Results for change in volume per atom and distance to the site's neighbours of point defects in crystals that contain silicon

For 10 point defects in crystals that contain silicon, the change in volume per atom and distance to the site's neighbours were calculated with PET-OMat-S in UPET, and the results are collected in the following table.

```json
[
  {"crystal": "Sc2Si2O7", "crystal structure": "C2/m", "defect": "16.7% Pb", "change in volume (%)": 2.99, "mean distance to neighbours (Å)": 2.443},
  {"crystal": "NbSiC2", "crystal structure": "P3m1", "defect": "5.56% N", "change in volume (%)": -0.41, "mean distance to neighbours (Å)": 2.053},
  {"crystal": "Si2N2O", "crystal structure": "Cmc2_1", "defect": "25% P", "change in volume (%)": 2.73, "mean distance to neighbours (Å)": 2.202},
  {"crystal": "Si3Ge2SnC2", "crystal structure": "R3m", "defect": "25% P", "change in volume (%)": 7.29, "mean distance to neighbours (Å)": 2.303},
  {"crystal": "MoSi2", "crystal structure": "P6_222", "defect": "11.1% V", "change in volume (%)": -0.71, "mean distance to neighbours (Å)": 2.597},
  {"crystal": "Si7Ge5", "crystal structure": "Cm", "defect": "7.14% Al", "change in volume (%)": 1.18, "mean distance to neighbours (Å)": 2.456},
  {"crystal": "ZrTiSi2", "crystal structure": "Pmc2_1", "defect": "25% Nb", "change in volume (%)": -1.92, "mean distance to neighbours (Å)": 2.705},
  {"crystal": "Si4GeC3", "crystal structure": "I-42m", "defect": "N-doped, cell of 32 atoms", "change in volume (%)": -0.31, "mean distance to neighbours (Å)": 1.999},
  {"crystal": "NbSi3C4", "crystal structure": "P3m1", "defect": "6.25% N", "change in volume (%)": -0.79, "mean distance to neighbours (Å)": 1.945},
  {"crystal": "Ge2SiN4", "crystal structure": "R3m", "defect": "Sb-doped, cell of 28 atoms", "change in volume (%)": 2.64, "mean distance to neighbours (Å)": 1.990}
]
```

The largest distance to the site's neighbours in the table is found for ZrTiSi2 with 25% Nb (2.705 Å), and the smallest distance to the site's neighbours for NbSi3C4 with 6.25% N (1.945 Å). No clear relation between the change in volume per atom and the distance to the site's neighbours can be discerned in this table. A mean distance to the site's neighbours of 2.075 Å is obtained for the 4 crystals that contain carbon, as compared with 2.399 Å for the others.